Calculated longitudinal speed of sound, elastic constant C44 and density of crystals that contain tellurium

UPET calculations at the PET-OMAD-S level were carried out for 11 crystals that contain tellurium, and the resulting longitudinal speed of sound, elastic constant C44 and density are tabulated below.

| crystal | structure | longitudinal speed of sound (km/s) | C44 (GPa) | density (g/cm³) |
|---|---|---|---|---|
| Be4Te3Se | P-4m2 | 4.9 | 52.51 | 4.978 |
| Mg5TeS4 | I4/m | 6.1 | 42.55 | 3.283 |
| Zn2HgTe2Se | I-4m2 | 3.4 | 28.80 | 6.565 |
| In3CuSb2Te2 | P-4m2 | 3.5 | 26.42 | 5.859 |
| Bi3Sb2Te5 | R-3m | 2.8 | 26.35 | 8.062 |
| InMo3Te3 | P6_3/m | 3.0 | 25.02 | 7.546 |
| TlCuTe2 | I-42d | 3.0 | 21.43 | 7.057 |
| Mg5TeSe4 | I-4m2 | 4.2 | 17.69 | 3.414 |
| ZnCd2Te3 | P3m1 | 3.4 | 15.12 | 5.796 |
| GeSnTe2 | P4/mmm | 3.5 | 12.22 | 6.540 |
| KInTe2 | I4/mcm | 2.5 | 9.00 | 5.104 |

Crystals with a higher density tend to have a lower longitudinal speed of sound. Against this trend, the longitudinal speed of sound of Zn2HgTe2Se (3.4 km/s) is higher than that of KInTe2 (2.5 km/s), even though the density of Zn2HgTe2Se (6.565 g/cm³) is higher than that of KInTe2 (5.104 g/cm³). The highest density in the table is found for Bi3Sb2Te5 (8.062 g/cm³), the lowest for Mg5TeS4 (3.283 g/cm³).